The values in this table are maximum atomic spin moment, mean nearest-neighbour distance and formation energy for 13 crystals of three elements, calculated in VASP at the PBE level. The mean atomic mass column comes from the chemical formula alone, not from the calculations.

\begin{tabular}{lrrrrr}
\hline
crystal & structure & max. spin moment of an atom (μB) & mean atomic mass (u) & mean nearest-neighbour distance (Å) & formation energy (eV/atom) \\
\hline
TiAl4Mo & F222 & 0.512 & 42 & 2.69 & -0.1796 \\
LaCrGe3 & P6\_3/mmc & 1.554 & 82 & 2.63 & -0.4546 \\
Fe2CoPd & Cmmm & 2.763 & 69 & 2.61 & 0.0423 \\
Ti2CoCu & P4/nmm & 1.287 & 55 & 2.56 & -0.1446 \\
Hf3MoSi4 & Pm & 0.435 & 93 & 2.56 & -0.6337 \\
VCo4Mo & C2/m & 0.936 & 64 & 2.51 & -0.0154 \\
TaFe6Si6 & P6/mmm & 1.225 & 53 & 2.41 & -0.4163 \\
Ni4PdPt & R-3m & 0.486 & 89 & 2.39 & 0.3060 \\
CaMnO2 & R-3m & 4.450 & 32 & 2.30 & -2.0999 \\
MnPdO2 & P4/mmm & 4.338 & 48 & 2.22 & -0.6959 \\
MnNiO2 & P4/mmm & 4.137 & 36 & 2.11 & -0.9558 \\
CrInO3 & R3c & 2.825 & 43 & 2.02 & -1.7211 \\
MgCoF4 & Cmmm & 2.703 & 27 & 2.02 & -2.6346 \\
\hline
\end{tabular}

On the whole, the mean nearest-neighbour distance rises along with the formation energy: where the formation energy is higher, the mean nearest-neighbour distance is usually larger too. The trend does not hold everywhere. Ni4PdPt has a higher formation energy than LaCrGe3 (0.3060 eV/atom vs. -0.4546 eV/atom), and still its mean nearest-neighbour distance (2.39 Å) is smaller than that of LaCrGe3 (2.63 Å).